The following values of maximum shift of a host atom, maximum atomic spin moment, defect formation energy and outward shift of the neighbours were obtained by calculation for 8 chromium vacancies. All calculations used PBEsol as implemented in Quantum ESPRESSO.

```
crystal,crystal structure,defect,max. shift of a host atom (Å),max. spin moment of an atom (μB),defect formation energy (eV),mean outward shift of neighbours (Å)
CrO2,P4_2/mnm,"Cr vacancy, cell of 23 atoms",0.23,1.453,0.372,0.17
CrMoN2,P6_3/mmc,"Cr vacancy, cell of 31 atoms",0.08,0.830,0.465,0.04
CrAlFe2,Heusler,"Cr vacancy, cell of 31 atoms",0.07,0.007,1.911,0.07
Cr3Ge,Pm-3n,"Cr vacancy, cell of 31 atoms",0.11,0.604,1.937,-0.02
Cr2CoO4,spinel,"Cr vacancy, cell of 27 atoms",0.24,2.313,2.048,0.20
Cr2CdSe4,spinel,"Cr vacancy, cell of 27 atoms",0.09,2.751,2.809,0.07
Cr2O3,R-3c,"Cr vacancy, cell of 39 atoms",0.13,2.171,3.602,0.10
Na3Cr3GeO8,P2/m,"Cr vacancy (site 2 of 2), cell of 29 atoms",0.23,2.156,3.842,0.18
```

Of all entries, the Cr vacancy in Cr2CoO4 has the largest outward shift of the neighbours (0.20 Å) and the Cr vacancy in Cr3Ge the smallest (-0.02 Å). A larger maximum shift of a host atom mostly goes together with a larger outward shift of the neighbours in this table. One departure from this concerns the Cr vacancy in Cr3Ge and the Cr vacancy in CrAlFe2. Although the maximum shift of a host atom of the Cr vacancy in Cr3Ge is larger, at 0.11 Å against 0.07 Å, its outward shift of the neighbours is smaller, at -0.02 Å against 0.07 Å. Averaged over the 4 crystals that contain oxygen, the outward shift of the neighbours is 0.16 Å, against 0.04 Å for the remaining crystals.

Each defect is neutral. Atoms added or removed are exchanged with the pure elements, and the energies refer to this.